Calculations with PET-OMat-S in UPET provide the densities of the 12 crystals that contain aluminium shown in the table below. The mean atomic mass given in the table is not a result of the calculations but follows directly from the formula.

```
crystal,mean atomic mass (u),density (g/cm³)
Al5P2N3 (R-3m),23.9,3.55
Sc4AlN5 (I4/mmm),27.7,4.17
CsAlC2O6 (R-3),28.0,3.43
YSc3Al2N6 (C2),30.1,4.48
YAl4InN6 (Cm),33.0,4.42
AlIn2BN4 (Pm),40.4,5.56
InAlN2 (P2/m),42.5,6.53
AlBSbN (Pmm2),43.4,4.79
LaLuAl2O6 (P4/mmm),46.4,7.33
AlIn5N6 (P-4m2),57.1,6.30
Zr3AlN (Cmcm),62.9,5.96
Al2In4Sb3P3 (Cm),81.0,4.64
```

LaLuAl2O6 stands at the upper end of the range, with a density of 7.33 g/cm³, and CsAlC2O6 at the lower end, with 3.43 g/cm³. Crystals with a higher density tend, on the whole, to have a higher mean atomic mass as well. One departure concerns InAlN2 and Al2In4Sb3P3. With a density of 6.53 g/cm³, InAlN2 exceeds Al2In4Sb3P3 (4.64 g/cm³), while its mean atomic mass, at 42.5 u, is lower than that of Al2In4Sb3P3, at 81.0 u. Density is the mean atomic mass divided by the volume per atom. For Al2In4Sb3P3, the volume per atom is 29.000 Å³, against 10.793 Å³ for InAlN2, and this larger volume more than offsets its heavier atoms. That is why Al2In4Sb3P3 is the less dense crystal.